# Computed mean nearest-neighbour distance and formation energy for a set of crystals that contain tantalum

We calculate the mean nearest-neighbour distance and formation energy of 9 crystals that contain tantalum with PBE, using Quantum ESPRESSO, and collect the results in the table below.

```
crystal     structure  mean nearest-neighbour distance (Å)  formation energy (eV/atom)
Ta2Se5           C2/m                               2.4351                      −0.431
TaMoN            P3m1                               2.1445                      −0.458
Ta10Si3Ge3       Fmm2                               2.6125                      −0.465
Ta5MoC6          Cmmm                               2.2122                      −0.539
TaMo3N4          P2/m                               2.1896                      −0.562
TaNb3C2N2        Pmm2                               2.2163                      −0.850
HfTa2Nb4N7         Cm                               2.1841                      −1.098
TaNO           P2_1/c                               2.0312                      −1.931
ZrTaF6          Fm-3m                               2.0688                      −2.858
```

The mean nearest-neighbour distance is largest for Ta10Si3Ge3, at 2.6125 Å, and smallest for TaNO, at 2.0312 Å. As the mean nearest-neighbour distance rises, the formation energy tends to rise too. TaNb3C2N2 does not fit this tendency: its mean nearest-neighbour distance is larger than that of TaMoN (2.2163 Å against 2.1445 Å), yet its formation energy is lower, −0.850 eV/atom against −0.458 eV/atom.